### Point defects in crystals that contain silicon: density of states near the Fermi level, distance to the site's neighbours and change in volume per atom

For 14 point defects in crystals that contain silicon, the density of states near the Fermi level, distance to the site's neighbours and change in volume per atom were calculated at the r2SCAN+rVV10 level using the unnamed code. The results are collected in the following table.

| crystal | crystal structure | defect | DOS within 0.4 eV of the Fermi level (states/eV per atom) | mean distance to neighbours (Å) | change in volume (%) |
|---|---|---|---|---|---|
| Nb2Si3C5 | P3m1 | Ge-doped, cell of 40 atoms | 0.3 | 2.39 | 2.6 |
| CoNiSiGe | Pmn2_1 | 25% Ga | 0.3 | 2.61 | 4.4 |
| MnSi2 | I4/mcm | As-doped, cell of 24 atoms | 0.6 | 2.45 | 0.9 |
| PtSi | Pnma | Fe-doped, cell of 32 atoms | 0.2 | 2.57 | −1.6 |
| Hf2Ti5NbSi8 | Pmm2 | Y-doped, cell of 32 atoms | 0.5 | 3.00 | 1.8 |
| Pt2Si | I4/mmm | Sn-doped, cell of 24 atoms | 0.4 | 2.76 | 2.5 |
| Mo5SiB2 | I4/mcm | 5% Cr | 0.6 | 2.34 | −1.1 |
| YSi3 | I4/mmm | As-doped, cell of 32 atoms | 0.3 | 2.69 | 0.8 |
| Ta2W3Si8Ge2 | Fmm2 | 16.7% Ga | 0.2 | 2.67 | 0.0 |
| Pt2Si3 | P6_3/mmc | Au-doped, cell of 40 atoms | 0.3 | 2.60 | 0.6 |
| NiSi | P2_13 | 12.5% Sn | 0.3 | 2.56 | 5.8 |
| Mo5Si3 | I4/mcm | 5% V | 0.6 | 2.49 | −0.6 |
| NiIr2RuSi8 | Cmmm | Zn-doped, cell of 24 atoms | 0.3 | 2.50 | 0.7 |
| Ti2SiGe | Pmmm | 12.5% Ga | 0.6 | 2.80 | 0.2 |

The distance to the site's neighbours is largest for Y-doped Hf2Ti5NbSi8 and smallest for Mo5SiB2 with 5% Cr, at 3.00 Å and 2.34 Å respectively. Knowing the change in volume per atom of a crystal in this table says little about its distance to the site's neighbours.